Below are the Fermi velocity and density of states near the Fermi level for 13 elemental crystals. I obtained every value from LDA+SOC calculations run in Elk 10.4.9. The starting point was a set of structures relaxed earlier with PBE.

| crystal | mean Fermi velocity (×10⁵ m/s) | DOS within 0.2 eV of the Fermi level (states/eV per atom) |
|---|---|---|
| Sb (fcc) | 13.02 | 0.71 |
| Au (bcc) | 13.01 | 0.31 |
| Au (fcc) | 12.54 | 0.31 |
| Ag (hcp) | 12.49 | 0.30 |
| Bi (Pm-3m) | 12.11 | 0.60 |
| Cu (hcp) | 9.52 | 0.34 |
| W (bcc) | 7.74 | 0.46 |
| Ta (bcc) | 5.72 | 1.43 |
| Fe (bcc) | 3.75 | 1.00 |
| Co (fcc) | 3.48 | 1.22 |
| Ti (fcc) | 3.42 | 1.74 |
| Ti (bcc) | 3.00 | 2.29 |
| Ni (fcc) | 2.70 | 1.77 |

The Fermi velocity ranges from 2.70 ×10⁵ m/s for Ni to 13.02 ×10⁵ m/s for Sb. On the whole, a lower Fermi velocity is mostly found in the crystals whose density of states near the Fermi level is higher. I note an exception in Sb compared with Ag: its density of states near the Fermi level is higher (0.71 states/eV per atom versus 0.30 states/eV per atom), while its Fermi velocity is higher (13.02 ×10⁵ m/s versus 12.49 ×10⁵ m/s).